### Computed maximum zone-centre phonon frequency without LO shift and minimum optical phonon frequency of selected crystals that contain sulfur

The table lists the maximum zone-centre phonon frequency without LO shift and minimum optical phonon frequency of 10 crystals that contain sulfur. All values were calculated with PET-OMat-S in UPET.

| crystal | max. phonon at Γ, no LO shift (cm⁻¹) | min. optical phonon at Γ (cm⁻¹) |
|---|---|---|
| Ga2CS (P3m1) | 590 | 98.71 |
| NbMn2AlS6 (R3) | 339 | 50.23 |
| HfSnS4 (P2_1/c) | 374 | 39.07 |
| Mg2Zn3SeS4 (R3m) | 390 | 38.49 |
| HfSn3S8 (R-3m) | 317 | 37.40 |
| Ge2Pb3S5 (R-3m) | 253 | -89.38 |
| ZnSO4 (F-43m) | 1112 | -123.34 |
| InGeSbS4 (I-4m2) | 224 | -140.01 |
| KLi2CuS2 (P-6m2) | 372 | -161.04 |
| Al2AgS4 (I4/mmm) | 553 | -195.40 |

Ga2CS has the highest minimum optical phonon frequency of the table, 98.71 cm⁻¹. Al2AgS4 has the lowest, -195.40 cm⁻¹. No clear tendency links the minimum optical phonon frequency to the maximum zone-centre phonon frequency without LO shift here. In the table, a minus sign marks a frequency as imaginary. Any imaginary frequency means the structure is not stable as given. Whether all of these crystals can be made is not settled by calculations of this kind. Some are known only on paper.